**Crystals that contain iridium: calculated density of states near the Fermi level, volume per atom and Fermi velocity**

Calculations with WC in Quantum ESPRESSO have given us the density of states near the Fermi level, volume per atom and Fermi velocity of 8 crystals that contain iridium, which are set out in the table below. Unlike the other columns, the mean atomic mass was not calculated but taken from the formula of each crystal.

```
crystal,DOS within 0.2 eV of the Fermi level (states/eV per atom),volume per atom (Å³),mean atomic mass (u),mean Fermi velocity (×10⁵ m/s)
AlCoNiIr (F-43m),0.774,12.126,84,2.53
AlCoAgIr (F-43m),1.050,13.773,97,2.68
AlCoCuIr (F-43m),1.011,12.280,85,2.71
IrSi (CsCl type),1.152,13.286,110,3.24
NiIrRu2 (P3m1),1.001,12.993,113,3.95
Sc2ZnIr (Heusler),0.546,16.978,87,5.24
IrPb (NiAs type),0.510,20.794,200,5.90
IrSi2 (fluorite),0.326,15.353,83,8.20
```

Among these crystals, IrSi has the highest density of states near the Fermi level, at 1.152 states/eV per atom, while IrSi2 has the lowest, at 0.326 states/eV per atom. In most cases, the crystals whose Fermi velocity is higher are those whose density of states near the Fermi level is lower. Against this trend, IrSi combines a higher Fermi velocity than AlCoNiIr (3.24 ×10⁵ m/s versus 2.53 ×10⁵ m/s) with a density of states near the Fermi level that is higher (1.152 states/eV per atom versus 0.774 states/eV per atom).